We calculated the lattice parameter a and elastic constant C44 of 9 crystals of the CsCl type that contain ruthenium with PET-OMAD-S in UPET 0.3.1 and give the results in the table.

```
crystal,a (Å),C44 (GPa)
LuRu,3.287,45.92
ZrRu,3.229,60.30
HfRu,3.207,80.24
ScRu,3.164,40.43
TiRu,3.044,82.68
RuGe,2.997,66.84
GaRu,2.988,107.94
AlRu,2.974,123.22
RuSi,2.909,92.35
```

No crystal here has an elastic constant C44 above that of AlRu, which is 123.22 GPa, and none has one below that of ScRu, which is 40.43 GPa. As a tendency, the crystals with the higher elastic constants C44 are those with the smaller lattice parameters a, with some exceptions. ZrRu and ScRu go the other way. Although the elastic constant C44 of ZrRu is higher (60.30 GPa versus 40.43 GPa), its lattice parameter a of 3.229 Å is larger than the 3.164 Å found for ScRu. The series TiRu 82.68 GPa, ZrRu 60.30 GPa, HfRu 80.24 GPa differs in one element only, taken from successive rows of one group. The elastic constant C44 shows no steady trend.